Below are maximum shift of a host atom, defect formation energy, outward shift of the neighbours and density of states near the Fermi level for 7 point defects in crystals that contain molybdenum. All numbers come from our own r2SCAN+D3(BJ)-ATM calculations in the unnamed plane-wave code.

```
crystal     crystal structure                                            defect  max. shift of a host atom (Å)  defect formation energy (eV)  mean outward shift of neighbours (Å)  DOS within 0.4 eV of the Fermi level (states/eV per atom)
OsMo3                   Pm-3n               Os-on-Mo antisite, cell of 32 atoms                           0.03                         0.355                                 -0.01                                                      0.904
NbMoSe2S2                P3m1        S vacancy (next to 3 Mo), cell of 23 atoms                           0.08                         3.636                                 -0.01                                                      0.423
Ti3Mo3P4C2              P-3m1                 P-on-C antisite, cell of 48 atoms                           0.16                        -0.669                                  0.14                                                      0.407
Al8Mo3                   C2/m       Mo vacancy (11-fold site), cell of 32 atoms                           0.19                         1.465                                 -0.01                                                      0.249
TaMoSe2S2               P-6m2               Se-on-Mo antisite, cell of 24 atoms                           0.17                         5.214                                  0.11                                                      0.481
TiMoSi2C4                P3m1  C-on-Si antisite (site 2 of 2), cell of 32 atoms                           0.27                         4.493                                 -0.20                                                      0.335
ReMo3S8                  Pmm2        Mo vacancy (site 2 of 3), cell of 23 atoms                           0.10                         4.929                                 -0.04                                                      0.346
```

We see a general tendency for a larger maximum shift of a host atom to go with a lower density of states near the Fermi level. The Se-on-Mo antisite in TaMoSe2S2 and the Mo vacancy in ReMo3S8 do not fit the tendency. With the larger maximum shift of a host atom (0.17 Å against 0.10 Å), the Se-on-Mo antisite in TaMoSe2S2 still has the higher density of states near the Fermi level (0.481 states/eV per atom against 0.346 states/eV per atom). The maximum shift of a host atom is largest for the C-on-Si antisite in TiMoSi2C4 (0.27 Å) and smallest for the Os-on-Mo antisite in OsMo3 (0.03 Å). The defects are neutral, and their energies refer to atoms exchanged with the pure elements.